For 9 films that contain sodium we calculated the density of states near the Fermi level and surface energy with PBEsol, using GPAW 26.7.0, and the results are collected in the following table.

```
crystal            crystal structure    film  DOS within 0.2 eV of the Fermi level (states/eV per atom)  surface energy (J/m²)
NaAlGe(100)                   P4/nmm  10.4 Å                                                       0.18                   0.64
NaSnS2(11-20)                   R-3m   5.8 Å                                                       0.32                   0.40
NaPb(110)                     P4/mmm   9.5 Å                                                       0.61                   0.36
NaAlSi(100)                   P4/nmm   6.2 Å                                                       0.33                   0.76
Na2Au(101)                    I4/mcm   4.4 Å                                                       0.37                   0.40
NaO2(010)                       Pnnm  13.9 Å                                                       1.15                   0.37
NaAuPb(110)                     Fmmm   7.3 Å                                                       0.42                   0.54
NaMoF6(001)                    Fm-3m  12.5 Å                                                       0.93                   0.08
Na2Li4InSb(10-10)               R-3m   6.9 Å                                                       0.41                   0.63
```

The density of states near the Fermi level and the surface energy mostly move in opposite directions here. The tendency does not hold everywhere. Compare Na2Li4InSb(10-10) and NaSnS2(11-20): the density of states near the Fermi level is 0.41 states/eV per atom for Na2Li4InSb(10-10) and 0.32 states/eV per atom for NaSnS2(11-20), while the surface energy is 0.63 J/m² for Na2Li4InSb(10-10) and 0.40 J/m² for NaSnS2(11-20), so the surface energy of Na2Li4InSb(10-10) is higher. The highest density of states near the Fermi level belongs to NaO2(010) (1.15 states/eV per atom). The lowest density of states near the Fermi level belongs to NaAlGe(100) (0.18 states/eV per atom).